The Poisson's ratio, transverse speed of sound and band gap of crystals that contain oxygen from calculation

Listed below are the Poisson's ratio, transverse speed of sound and band gap of 6 crystals that contain oxygen. All values were calculated with PBE in VASP.

```
crystal,Poisson's ratio,transverse speed of sound (km/s),band gap (eV)
YTiO3 (cubic perovskite),0.358,3.4,0.0
MgOsO3 (R-3c),0.359,2.8,0.0
TiO (Pm-3m),0.389,3.3,0.0
Ba2TaInO6 (P4/mmm),0.256,3.3,0.8
CaTi2PbO6 (Pmm2),0.264,2.7,2.3
Ba2TaBiO6 (Fm-3m),0.321,2.6,2.7
```

As a tendency, a lower transverse speed of sound is found together with a larger band gap. One exception is Ba2TaInO6, whose band gap (0.8 eV) is larger than that of MgOsO3 (0.0 eV) while its transverse speed of sound (3.3 km/s) is higher than that of MgOsO3 (2.8 km/s).

Band gaps calculated with PBE are usually smaller than measured ones.